The table lists the shear modulus, transverse speed of sound and formation energy of 15 crystals that contain magnesium, calculated with PBE in GPAW.

| crystal | shear modulus (GPa) | transverse speed of sound (km/s) | formation energy (eV/atom) |
|---|---|---|---|
| MgZn3O4 (Pm-3m) | 76.22 | 3.59 | -1.633 |
| Mg8Si3Ge (Pm-3m) | 44.92 | 4.46 | -0.189 |
| Mg6SiGe2 (Immm) | 43.73 | 4.02 | -0.230 |
| Mg8SiGe3 (Pm-3m) | 43.52 | 3.95 | -0.241 |
| MgSe (rock salt) | 41.59 | 3.18 | -1.242 |
| Mg3ZnSe4 (Pm-3m) | 39.61 | 2.93 | -1.024 |
| Mg8Si3Sn (Pm-3m) | 37.91 | 3.94 | -0.154 |
| LiMg2Zn (Heusler) | 31.26 | 3.36 | -0.135 |
| MgAuSn (half-Heusler) | 27.16 | 1.82 | -0.457 |
| CaMgH4 (P2_1/m) | 26.72 | 3.89 | -0.346 |
| LiMg2Ag (Heusler) | 25.87 | 2.66 | -0.220 |
| Mg2TeSe (P-6m2) | 23.44 | 2.29 | -0.997 |
| MgCdTe2 (R3m) | 13.12 | 1.69 | -0.669 |
| MgHg2Te3 (I-4m2) | 12.74 | 1.43 | -0.415 |
| MgHg2Te2Se (P3m1) | 12.71 | 1.43 | -0.455 |

- A higher transverse speed of sound is, for the most part, accompanied by a higher shear modulus.
- The tendency does not hold for CaMgH4 compared with Mg3ZnSe4. Although the transverse speed of sound of CaMgH4 is higher, 3.89 km/s as opposed to 2.93 km/s, its shear modulus of 26.72 GPa is lower than the 39.61 GPa of Mg3ZnSe4.
- Among the crystals listed, MgZn3O4 has the highest shear modulus (76.22 GPa) and MgHg2Te2Se the lowest (12.71 GPa).
- Of the crystals listed, 4 contain tellurium. Their mean shear modulus is 15.50 GPa, while that of the others is 39.86 GPa.